Crystals of space group Cmc2_1: density, maximum zone-centre phonon frequency without LO shift, volume per atom and Poisson's ratio

Below are density, maximum zone-centre phonon frequency without LO shift, volume per atom and Poisson's ratio of 8 crystals of space group Cmc2_1. All values come from SevenNet-0 calculations in SevenNet 0.13.0.

```json
[
  {"crystal": "Co3Ru", "density (g/cm³)": 10.0, "max. phonon at Γ, no LO shift (cm⁻¹)": 249.6, "volume per atom (Å³)": 11.57, "Poisson's ratio": 0.388},
  {"crystal": "Co3Rh", "density (g/cm³)": 10.0, "max. phonon at Γ, no LO shift (cm⁻¹)": 262.1, "volume per atom (Å³)": 11.65, "Poisson's ratio": 0.348},
  {"crystal": "Mg3Zr2O7", "density (g/cm³)": 4.3, "max. phonon at Γ, no LO shift (cm⁻¹)": 704.1, "volume per atom (Å³)": 11.74, "Poisson's ratio": 0.281},
  {"crystal": "Zn2GaNO2", "density (g/cm³)": 5.6, "max. phonon at Γ, no LO shift (cm⁻¹)": 654.5, "volume per atom (Å³)": 12.24, "Poisson's ratio": 0.339},
  {"crystal": "LaSbO4", "density (g/cm³)": 6.4, "max. phonon at Γ, no LO shift (cm⁻¹)": 731.9, "volume per atom (Å³)": 14.06, "Poisson's ratio": 0.291},
  {"crystal": "Ti2N2O", "density (g/cm³)": 2.8, "max. phonon at Γ, no LO shift (cm⁻¹)": 726.4, "volume per atom (Å³)": 16.49, "Poisson's ratio": 0.264},
  {"crystal": "Si2P2S", "density (g/cm³)": 2.5, "max. phonon at Γ, no LO shift (cm⁻¹)": 428.0, "volume per atom (Å³)": 20.14, "Poisson's ratio": 0.229},
  {"crystal": "Sr2MgSb2", "density (g/cm³)": 4.2, "max. phonon at Γ, no LO shift (cm⁻¹)": 216.3, "volume per atom (Å³)": 34.66, "Poisson's ratio": 0.323}
]
```

Of the crystals listed, Co3Ru has the highest Poisson's ratio (0.388) and Si2P2S the lowest Poisson's ratio (0.229). Where the Poisson's ratio is higher, the density is mostly higher as well. Zn2GaNO2 departs from this. Its Poisson's ratio is higher than that of LaSbO4 (0.339 against 0.291), yet its density is lower (5.6 g/cm³ against 6.4 g/cm³).